### Crystals that contain tellurium and their band gaps

Below you'll find the band gaps of 9 crystals that contain tellurium. Everything was calculated in FLEUR MaX-R8.1 at the WC level. All structures had already been relaxed with r2SCAN before these calculations. The mean atomic mass follows directly from the chemical formula, so no calculation was needed for it.

```
crystal,structure,mean atomic mass (u),band gap (eV)
AlTlTe2,I4/mcm,121.6,0.56
Mg2ZnHgTe2S2,Fmm2,79.2,0.86
TiSn3Te4S4,C2/m,86.9,0.00
NiTe,NiAs type,93.1,0.00
HgTe,P3_221,164.1,0.64
Ge5Te3Se2,R-3m,90.4,0.23
GaInTe2,P4/mmm,109.9,0.00
PbTe,rock salt,167.4,0.71
Hg5TeSe4,I-4m2,144.6,0.00
```

There's no obvious trend connecting mean atomic mass with band gap in these data.